### Ionisation energy, electron affinity and minimum direct gap of films with (11-20) faces

For 10 films with (11-20) faces, the ionisation energy, electron affinity and minimum direct gap were calculated with revTPSS in VASP, and the results are collected below. Before these calculations, the structures were relaxed with PBE, which is not the method used for the values themselves.

```
crystal           crystal structure                     film  ionisation energy (eV)  electron affinity (eV)  minimum direct gap (eV)
YAlO3(11-20)                      –   11 Å, O at the surface                    6.46                     2.3                     4.18
Li4SeS(11-20)                  R-3m                    4.2 Å                    5.23                     1.7                     3.63
Mg2SeS(11-20)                  P3m1                   10.4 Å                    6.38                     3.1                     3.31
NaBiS2(11-20)                  R-3m                    8.1 Å                    4.87                     2.8                     2.17
Si5Ge(11-20)                   P3m1          7.8 Å, H-capped                    4.79                     3.6                     1.23
Al2AsP(11-20)                   R3m                    9.9 Å                    5.55                     4.7                     1.18
Al4SbAs2P(11-20)                R3m                   10.2 Å                    5.07                     4.6                     0.87
ZnHg4Se5(11-20)                 R3m                    8.7 Å                    5.50                     4.7                     0.85
CaMg2BiAs(11-20)                  –  10 Å, As at the surface                    3.88                     3.1                     0.82
CaMg2Bi2(11-20)                   –  10 Å, Bi at the surface                    4.13                     3.4                     0.77
```

Crystals with a higher ionisation energy tend to have a larger minimum direct gap as well. Not every pair fits, however. Compared with NaBiS2(11-20), ZnHg4Se5(11-20) has the higher ionisation energy, 5.50 eV against 4.87 eV, and still its minimum direct gap of 0.85 eV is smaller than the 2.17 eV of NaBiS2(11-20). Averaged over the 3 crystals that contain sulfur, the minimum direct gap comes to 3.04 eV. For the remaining crystals the mean is 1.41 eV.